### Minimum direct gap and density of crystals that contain magnesium

What follows is a table of 11 crystals that contain magnesium. The minimum direct gap and density given for each were calculated in CP2K 2026.2 with rev-vdW-DF2.

```
crystal     structure  minimum direct gap (eV)  density (g/cm³)
BaMg2Bi2        P-3m1                     0.35            5.618
MgHgTe2          P3m1                     0.26            5.542
Mg3HgSe4        P-43m                     1.16            4.361
SrMg2Sb2        P-3m1                     1.20            4.073
MgTiO3            R-3                     3.58            3.793
Mg2Zn3SeS4        R3m                     1.44            3.410
Mg3ZnS4          R-3m                     1.90            3.120
Mg2CdS3         I-4m2                     2.15            2.935
Mg4Se3S         P-43m                     2.35            2.894
MgH2O2          P-3m1                     4.28            2.368
MgH2           rutile                     4.66            1.399
```

The minimum direct gap tends to run against the density. Crystals whose density is higher mostly show a smaller minimum direct gap, though not in every case. Exceptions exist, and MgTiO3 and Mg3ZnS4 provide one. Although MgTiO3 has the higher density of the two, 3.793 g/cm³ against 3.120 g/cm³, its minimum direct gap of 3.58 eV is larger than that of Mg3ZnS4, 1.90 eV.